Energy above the bulk and minimum direct gap across sheets that contain bismuth

Calculated energy above the bulk and minimum direct gap for 14 sheets that contain bismuth. Method: rVV10. Code: unnamed code.

| crystal | form | energy above the bulk (J/m²) | minimum direct gap (eV) |
|---|---|---|---|
| InBiI2Br4 | 3 layers | 0.249 | 2.0 |
| GeBiTe3 | single layer | 0.367 | 1.1 |
| SnBiSbS4 | single layer | 0.370 | 1.0 |
| SiBiTe3 | 3 layers | 0.371 | 0.8 |
| BiBrO | 3 layers | 0.383 | 2.3 |
| GeBi2Te2S2 | single layer | 0.399 | 1.0 |
| Bi4Sb2Te9 | single layer | 0.406 | 1.0 |
| SnBiSbSe4 | single layer | 0.414 | 0.9 |
| Bi3SbTe6 | 3 layers | 0.425 | 0.4 |
| SnBiSbTe4 | single layer | 0.429 | 0.8 |
| InGeBiTe4 | single layer | 0.433 | 0.7 |
| BiSbTeSe2 | single layer | 0.434 | 1.1 |
| ScBiSb2Te6 | 2 layers | 0.438 | 0.5 |
| In2Bi2Sb2Te9 | 2 layers | 0.446 | 0.3 |

Largest value of minimum direct gap is for BiBrO (2.3 eV). Smallest is for In2Bi2Sb2Te9 (0.3 eV). Trend: higher energy above the bulk, smaller minimum direct gap. It holds for most rows, not all. Compare BiSbTeSe2 and SiBiTe3. BiSbTeSe2 has the higher energy above the bulk, 0.434 J/m² against 0.371 J/m². But its minimum direct gap is larger, 1.1 eV against 0.8 eV. Split the table. The 10 crystals that contain tellurium have a mean minimum direct gap of 0.8 eV. The remaining ones have 1.6 eV.